We calculated the net spin moment per atom and density of 10 crystals of three elements. The method was r2SCAN. The calculations ran in VASP 6.6.1. The mean atomic mass comes from the formula alone. No calculation was needed for it.

| crystal | structure | mean atomic mass (u) | net moment per atom (μB) | density (g/cm³) |
|---|---|---|---|---|
| Na6MnCl8 | Fm-3m | 31.8 | 0.3 | 2.3 |
| Na4FeO3 | Cc | 24.5 | 0.5 | 2.8 |
| Na2CuF4 | P2_1/c | 26.5 | 0.1 | 3.7 |
| CaMn2Sb2 | P-3m1 | 78.7 | 0.0 | 4.9 |
| Sr2Mn2O5 | Pbam | 40.6 | 0.9 | 5.3 |
| LaFeO3 | R3m | 48.6 | 0.0 | 6.7 |
| Al4FeOs | Pmc2_1 | 59.0 | 0.2 | 7.2 |
| HfVO4 | R-3m | 48.9 | 0.2 | 8.4 |
| Co6NiRu | Pmm2 | 64.2 | 1.5 | 9.6 |
| Co4PtGe | P-6m2 | 83.9 | 1.2 | 11.2 |

Co4PtGe has the highest density, with 11.2 g/cm³. Na6MnCl8 has the lowest, with 2.3 g/cm³. The mean atomic mass and the density tend to rise together. There may be exceptions. Compare CaMn2Sb2 with HfVO4. CaMn2Sb2 has a mean atomic mass of 78.7 u, HfVO4 one of 48.9 u. Still, CaMn2Sb2 has a lower density, with 4.9 g/cm³ against 8.4 g/cm³. Why is CaMn2Sb2 less dense than HfVO4, although its atoms are heavier? Density equals mean atomic mass divided by volume per atom. The volume per atom of CaMn2Sb2 is 26.5 Å³, against 9.7 Å³ for HfVO4. That difference accounts for the lower density. 3 crystals in the table contain sodium. Their mean density is 2.9 g/cm³. The mean for the others is 7.6 g/cm³.